The table lists density and minimum direct gap for 18 crystals of three elements, calculated with PBEsol+D3(BJ) in SIESTA.

```
crystal	density (g/cm³)	minimum direct gap (eV)
Mg2BrCl3 (P-6m2)	2.46	2.7
ZnGeP2 (I-42d)	4.23	1.3
CsPbCl3 (cubic perovskite)	4.27	1.7
Zn4SeS3 (Pm)	4.68	2.1
Ga2SeS (R3m)	4.69	1.2
Ga2SeS (Cm)	4.72	1.2
MgZn3Se4 (P3m1)	4.81	1.7
Zn2Al2O5 (P6_3/mmc)	4.82	2.3
Al3Ga2Sb5 (I-4m2)	4.83	0.8
Zn2SeS (P3m1)	4.86	1.6
Ga3As2P (P3m1)	4.99	1.0
Cd8SeS7 (P3m1)	5.03	0.9
MgHgS2 (I-42d)	5.11	1.5
Ca2In2O5 (Ima2)	5.17	1.1
Zn2TeS (P6_3mc)	5.21	0.3
AlIn2Sb3 (I-4m2)	5.36	0.4
Ga2TeSe (P-6m2)	5.49	0.2
Cd2SeS (P-6m2)	6.72	0.3
```

As a rule, though not without exceptions, the minimum direct gap is smaller for crystals whose density is higher. The comparison of Zn2Al2O5 with ZnGeP2 runs against the tendency: the density of Zn2Al2O5 is higher (4.82 g/cm³ against 4.23 g/cm³), whereas its minimum direct gap is larger (2.3 eV against 1.3 eV). The same kind of deviation appears for MgHgS2 and Al3Ga2Sb5. With 5.11 g/cm³, MgHgS2 has the higher density of the two (against 4.83 g/cm³ for Al3Ga2Sb5), and yet its minimum direct gap of 1.5 eV is larger than the value of 0.8 eV for Al3Ga2Sb5. The density ranges from 2.46 g/cm³ for Mg2BrCl3 to 6.72 g/cm³ for Cd2SeS. Of the crystals in the table, 3 contain magnesium. Their mean density is 4.13 g/cm³, against 5.00 g/cm³ for the others. MgHgS2 and Zn2TeS have nearly the same density (5.11 g/cm³ and 5.21 g/cm³), yet their minimum direct gaps differ clearly: 1.5 eV and 0.3 eV.